The table below gives the electron affinity and ionisation energy of 6 films with (010) faces, all calculated with PBE+D3(BJ) in GPAW. The crystal structures had been relaxed with r2SCAN before these calculations.

| crystal | crystal structure | film | electron affinity (eV) | ionisation energy (eV) |
|---|---|---|---|---|
| Sr3P4(010) | Fdd2 | 12.9 Å | 2.29 | 3.2 |
| In3Sb2As(010) | Imm2 | 20.3 Å | 4.43 | 4.6 |
| In3SbAsP(010) | Imm2 | 6.6 Å | 4.45 | 4.7 |
| Al5GaSb6(010) | Cm | 6.6 Å | 4.57 | 4.7 |
| Al3Sb2As(010) | Imm2 | 19.1 Å | 4.22 | 4.9 |
| ZnBeHgTe3(010) | Cm | 8.5 Å | 3.47 | 5.1 |

For this set, the ionisation energy and the electron affinity appear unrelated. The 3 crystals that contain arsenic have a mean electron affinity of 4.37 eV. For the others the mean is 3.44 eV.